Calculated ionisation energy and band gap of films with (11-20) faces

Below are ionisation energy and band gap of 7 films with (11-20) faces, all computed with vdW-DF-cx in VASP 6.6.1. The geometries come from an earlier relaxation with PBE.

\begin{tabular}{lrrrr}
\hline
crystal & crystal structure & film & ionisation energy (eV) & band gap (eV) \\
\hline
BaGeF6(11-20) & R-3m & 7.5 Å & 9.181 & 5.7 \\
LaYO3(11-20) & P3m1 & 7.6 Å & 4.303 & 2.4 \\
CdS(11-20) & NiAs type & 3.8 Å & 6.418 & 1.8 \\
SrMgTeSe(11-20) & R3m & 8.7 Å & 4.674 & 1.8 \\
AlIn2P3(11-20) & P3m1 & 8.2 Å & 5.509 & 1.4 \\
AlGa2Sb2As(11-20) & P3m1 & 8.6 Å & 4.869 & 0.8 \\
MgSnAs2(11-20) & R3m & 8.7 Å & 5.189 & 0.6 \\
\hline
\end{tabular}

The band gap does not follow the ionisation energy in any clear way. The highest ionisation energy belongs to BaGeF6(11-20) (9.181 eV), the lowest to LaYO3(11-20) (4.303 eV).